For 8 crystals of space group Pmm2 that contain arsenic, the lattice parameter a and formation energy were calculated with PBE+D3 in CP2K. The results are listed in the table below.

<table>
<tr><th>crystal</th><th>a (Å)</th><th>formation energy (eV/atom)</th></tr>
<tr><td>AlInAsN</td><td>3.225</td><td>-0.30</td></tr>
<tr><td>GaIn5Bi5As</td><td>4.799</td><td>-0.01</td></tr>
<tr><td>SrPbAsI</td><td>4.375</td><td>-0.73</td></tr>
<tr><td>AlInBiAs</td><td>4.383</td><td>-0.10</td></tr>
<tr><td>Ca2Mg2As2IBr</td><td>4.531</td><td>-1.05</td></tr>
<tr><td>Al2B2AsN3</td><td>3.021</td><td>-0.41</td></tr>
<tr><td>In4B4Bi5As3</td><td>3.612</td><td>0.46</td></tr>
<tr><td>In4B4As3P5</td><td>3.626</td><td>0.09</td></tr>
</table>

The lattice parameter a is largest for GaIn5Bi5As (4.799 Å) and smallest for Al2B2AsN3 (3.021 Å). In this set of crystals, formation energy and lattice parameter a appear to be unrelated.